Calculated defect formation energy, outward shift of the neighbours and maximum shift of a host atom of point defects in crystals that contain aluminium

For 19 point defects in crystals that contain aluminium, the defect formation energy, outward shift of the neighbours and maximum shift of a host atom were calculated with PBEsol in Quantum ESPRESSO and are given in the table.

\begin{tabular}{lrrrrr}
\hline
crystal & crystal structure & defect & defect formation energy (eV) & mean outward shift of neighbours (Å) & max. shift of a host atom (Å) \\
\hline
LaYAl2O6 & R32 & Al-on-Y antisite, cell of 40 atoms & 4.24 & -0.40 & 0.404 \\
Al2Ga3N5 & Cm & N vacancy (site 3 of 5), cell of 29 atoms & 4.31 & -0.06 & 0.075 \\
AlCu & P4/mmm & Al vacancy, +1.5\% biaxial strain in the (001) plane, cell of 31 atoms & 0.23 & -0.05 & 0.073 \\
AlGa4InN6 & P3m1 & N vacancy (site 4 of 6), cell of 35 atoms & 3.83 & -0.05 & 0.109 \\
Ga3AlN4 & P-43m & Al-on-Ga antisite, cell of 32 atoms & -1.74 & -0.05 & 0.048 \\
Al3Ga3In2N8 & Pm & Al-on-Ga antisite (site 1 of 3), cell of 32 atoms & -1.68 & -0.04 & 0.048 \\
AlNiCu & P3m1 & Ni-on-Al antisite, cell of 27 atoms & -0.48 & -0.03 & 0.073 \\
TiNb2AlC2 & P3m1 & Nb vacancy (site 1 of 4), cell of 47 atoms & 4.17 & -0.03 & 0.090 \\
Zr4Al2CN & P-3m1 & Al vacancy, cell of 31 atoms & 2.87 & -0.01 & 0.097 \\
AlRu & P4/mmm & Ru-on-Al antisite, −2.4\% biaxial strain in the (001) plane, cell of 32 atoms & 3.63 & 0.00 & 0.020 \\
Al4CuRu & R-3m & Cu-on-Ru antisite, cell of 24 atoms & 0.30 & 0.02 & 0.029 \\
LiAl2Rh & I4/mmm & Al-on-Li antisite, +2\% biaxial strain in the (001) plane, cell of 32 atoms & 0.81 & 0.02 & 0.106 \\
Sc3Al2N5 & C2/m & N vacancy (next to 1 Al and 5 Sc), cell of 29 atoms & 3.83 & 0.06 & 0.084 \\
CrAlFe2 & Heusler & Cr vacancy, cell of 31 atoms & 1.91 & 0.07 & 0.065 \\
AlGaAsP & Pmm2 & As-on-P antisite, cell of 32 atoms & 0.23 & 0.07 & 0.069 \\
Sc3AlN & Pm-3m & Al-on-N antisite, cell of 40 atoms & 9.53 & 0.18 & 0.177 \\
Al3InN4 & Cm & Al vacancy (site 1 of 3), cell of 31 atoms & 8.89 & 0.24 & 0.306 \\
Al2InN3 & P3m1 & Al vacancy (site 4 of 4), cell of 35 atoms & 8.74 & 0.33 & 0.358 \\
ScAlInN3 & P3m1 & Al vacancy (site 1 of 2), cell of 35 atoms & 8.57 & 0.56 & 0.681 \\
\hline
\end{tabular}

The largest maximum shift of a host atom in the table belongs to the Al vacancy in ScAlInN3 (0.681 Å), the smallest to the Ru-on-Al antisite in AlRu (0.020 Å). Crystals with a higher defect formation energy mostly have a larger maximum shift of a host atom as well. The Ru-on-Al antisite in AlRu goes against this: its defect formation energy is higher than that of the Ni-on-Al antisite in AlNiCu (3.63 eV against −0.48 eV), yet its maximum shift of a host atom is smaller (0.020 Å against 0.073 Å). The N vacancy in Al2Ga3N5 has a higher defect formation energy than the Al-on-Li antisite in LiAl2Rh (4.31 eV against 0.81 eV), yet a smaller maximum shift of a host atom (0.075 Å against 0.106 Å). This pair is a further exception. The mean maximum shift of a host atom is 0.300 Å among the 5 crystals that contain indium and 0.101 Å among the rest. Nearly equal defect formation energy does not mean nearly equal maximum shift of a host atom. For the Al vacancy in Al2InN3 and the Al vacancy in ScAlInN3 the defect formation energy is 8.74 eV and 8.57 eV, the maximum shift of a host atom 0.358 Å and 0.681 Å.